**Crystals of three elements: volume per atom, formation energy and maximum atomic spin moment**

The 11 crystals of three elements in the table come with their volume per atom, formation energy and maximum atomic spin moment. These are PBE+U results from VASP. The mean atomic mass follows directly from each formula.

```json
[
  {"crystal": "LuMn2O4", "structure": "I4_1/a", "mean atomic mass (u)": 49.8, "volume per atom (Å³)": 11.1, "formation energy (eV/atom)": -2.593, "max. spin moment of an atom (μB)": 3.5},
  {"crystal": "CoNi2F6", "structure": "P4_2/mnm", "mean atomic mass (u)": 32.3, "volume per atom (Å³)": 11.7, "formation energy (eV/atom)": -2.358, "max. spin moment of an atom (μB)": 2.8},
  {"crystal": "K2V9O19", "structure": "C2/m", "mean atomic mass (u)": 28.0, "volume per atom (Å³)": 12.2, "formation energy (eV/atom)": -2.356, "max. spin moment of an atom (μB)": 1.4},
  {"crystal": "V4SnO12", "structure": "C2", "mean atomic mass (u)": 30.3, "volume per atom (Å³)": 15.8, "formation energy (eV/atom)": -2.233, "max. spin moment of an atom (μB)": 0.0},
  {"crystal": "Mn3Zn2O8", "structure": "C2/m", "mean atomic mass (u)": 32.6, "volume per atom (Å³)": 10.8, "formation energy (eV/atom)": -1.829, "max. spin moment of an atom (μB)": 3.2},
  {"crystal": "InFe3O6", "structure": "C2/m", "mean atomic mass (u)": 37.8, "volume per atom (Å³)": 12.4, "formation energy (eV/atom)": -1.666, "max. spin moment of an atom (μB)": 4.3},
  {"crystal": "Fe7BiO12", "structure": "Cm", "mean atomic mass (u)": 39.6, "volume per atom (Å³)": 10.9, "formation energy (eV/atom)": -1.600, "max. spin moment of an atom (μB)": 4.3},
  {"crystal": "Eu2ZnGe3", "structure": "P-3m1", "mean atomic mass (u)": 97.9, "volume per atom (Å³)": 24.5, "formation energy (eV/atom)": -0.541, "max. spin moment of an atom (μB)": 6.7},
  {"crystal": "EuCoGe2", "structure": "Immm", "mean atomic mass (u)": 89.0, "volume per atom (Å³)": 19.5, "formation energy (eV/atom)": -0.381, "max. spin moment of an atom (μB)": 6.7},
  {"crystal": "EuCu5Sn", "structure": "P6_3/mmc", "mean atomic mass (u)": 84.1, "volume per atom (Å³)": 16.6, "formation energy (eV/atom)": -0.164, "max. spin moment of an atom (μB)": 6.7},
  {"crystal": "EuReC4", "structure": "Pbam", "mean atomic mass (u)": 64.4, "volume per atom (Å³)": 11.1, "formation energy (eV/atom)": 0.536, "max. spin moment of an atom (μB)": 6.7}
]
```

- The mean maximum atomic spin moment is 6.7 μB for the 4 crystals that contain europium. It is 2.8 μB for all other entries.
- The maximum atomic spin moment tends to follow the mean atomic mass. Higher values of one mostly come with higher values of the other.
- The tendency does not hold for LuMn2O4 compared with InFe3O6. LuMn2O4 has the higher mean atomic mass, 49.8 u against 37.8 u. Its maximum atomic spin moment of 3.5 μB is still smaller than the 4.3 μB of InFe3O6.